This entry recorded the Fermi velocity and volume per atom of 8 crystals with the rock-salt structure. All values were calculated at the MS-B86bl level with VASP.

| crystal | mean Fermi velocity (×10⁵ m/s) | volume per atom (Å³) |
|---|---|---|
| CdTe | 5.602 | 28.01 |
| CdSe | 3.562 | 23.33 |
| InAs | 8.483 | 23.11 |
| TiN | 7.371 | 9.60 |
| GaS | 8.542 | 18.08 |
| GaTe | 12.058 | 24.93 |
| TaC | 10.011 | 11.09 |
| GaSe | 9.700 | 21.01 |

The volume per atom ranged from 9.60 Å³ for TiN to 28.01 Å³ for CdTe. The Fermi velocity of a crystal here gave no useful indication of its volume per atom. The series GaS 18.08 Å³, GaSe 21.01 Å³, GaTe 24.93 Å³ showed the volume per atom increasing steadily as one element moved down its group.